Crystals that contain lithium: minimum direct gaps

8 crystals that contain lithium listed. Their minimum direct gaps were calculated with PBE0, run in VASP 6.6.1. Crystal structures: relaxed with PBE first. The values here were calculated on those. Not computed: mean atomic mass. It is fixed by the formula.

```
crystal         structure  mean atomic mass (u)  minimum direct gap (eV)
LiAl5S8             F-43m                  28.5                     3.91
LiNbZnO4           P4_322                  32.7                     6.55
Li2Al2SiGe3O12         P1                  25.3                     6.34
LiCoO2             P6_3mc                  24.5                     4.95
Li2In2SiGe3O12         P1                  34.1                     5.36
LiCuBrCl              R3m                  46.5                     3.78
LiInTl2Cl6          P-3m1                  74.3                     5.69
Li2PbO2              C2/c                  50.6                     4.22
```

Minimum direct gap and mean atomic mass do not follow each other here in any clear way. The calculations say nothing about whether each crystal can be made. Some of them exist only on paper.